Here are 14 crystals of space group C2 that contain oxygen. Their band gaps were calculated with r2SCAN in GPAW. Relaxation was done separately, with PBEsol. The mean atomic mass needs no calculation, just the formula.

```
crystal      band gap (eV)  mean atomic mass (u)
HfSi2O6                5.8                  36.7
TiSi2O6                4.8                  22.2
KInP2O7                4.7                  29.8
Ge2SnO6                3.3                  40.0
Si3TeO8                4.2                  28.3
Si2GeO6                5.5                  25.0
NbVAg6O8               1.2                  57.4
LiGaAs2O7              3.5                  30.8
YScSi2O7               5.4                  27.5
SiGe2SnO8              3.6                  35.0
KNa2Ti2AgO6            2.4                  32.1
WSi3O8                 1.8                  33.0
Si3CO8                 6.7                  18.7
ZrSi2O6                5.9                  27.0
```

Si3CO8 tops the table in band gap with 6.7 eV, while NbVAg6O8 sits at the bottom with 1.2 eV. Where the mean atomic mass is higher, the band gap is mostly smaller.

HfSi2O6 breaks the pattern relative to Si3TeO8, with a higher mean atomic mass (36.7 u vs 28.3 u) but a larger band gap (5.8 eV vs 4.2 eV). Down the group, the band gap is not monotonic (TiSi2O6 4.8 eV, ZrSi2O6 5.9 eV, HfSi2O6 5.8 eV). For the 9 entries that contain silicon, the band gap averages 4.9 eV. The remaining ones average 3.0 eV.